Degree of spin polarisation near the Fermi level, density of states near the Fermi level and formation energy of crystals of space group P2/m that contain oxygen

The degree of spin polarisation near the Fermi level, density of states near the Fermi level and formation energy below are computed values. We got them with PBE in Quantum ESPRESSO, for 6 crystals of space group P2/m that contain oxygen.

```
crystal    degree of spin polarisation (%)  DOS within 0.2 eV of the Fermi level (states/eV per atom)  formation energy (eV/atom)
NaLiFe2O4                             95.3                                                        0.5                       −1.45
NaLiNi2O4                             91.6                                                        0.4                       −1.17
LiNi2AgO4                             15.9                                                        0.4                       −0.80
Li2VInO4                             100.0                                                        0.3                       −1.89
Li4MnCuO4                             98.5                                                        0.3                       −1.50
Li4FeCuO4                             95.7                                                        0.2                       −1.42
```

Now compare the degree of spin polarisation near the Fermi level with the formation energy. A higher degree of spin polarisation near the Fermi level mostly comes with a lower formation energy. The trend isn't perfect. Compare Li4FeCuO4 with NaLiFe2O4. Degree of spin polarisation near the Fermi level: 95.7 % and 95.3 %. Formation energy: −1.42 eV/atom and −1.45 eV/atom. So Li4FeCuO4 has the higher degree of spin polarisation near the Fermi level, but its formation energy is higher. Which crystal has the highest degree of spin polarisation near the Fermi level? That's Li2VInO4, at 100.0 %. The lowest belongs to LiNi2AgO4, at 15.9 %.